### Table of minimum direct gaps: crystals of space group P4mm

Using VASP at the G0W0@PBEsol level, I obtained the minimum direct gaps of 8 crystals of space group P4mm, as listed below. The structures used here had already been relaxed with PBE+D3(BJ). I obtained the mean atomic mass from the formula of each crystal, not from the calculations.

```
crystal	mean atomic mass (u)	minimum direct gap (eV)
Bi2IBrO2	109.5	3.0
Ag2ICl	94.5	2.3
Sb2IBrO2	80.4	2.5
Cu2ICl	72.4	1.8
MgHfO3	50.2	3.8
MgZrO3	32.7	4.2
MgGeO3	29.0	4.4
MgTiO3	24.0	5.1
```

In most cases, the crystal with the larger minimum direct gap has the lower mean atomic mass. One counterexample is Bi2IBrO2 compared with Cu2ICl. Its minimum direct gap is larger (3.0 eV versus 1.8 eV), while its mean atomic mass is higher (109.5 u versus 72.4 u). The minimum direct gap ranges from 1.8 eV for Cu2ICl up to 5.1 eV for MgTiO3.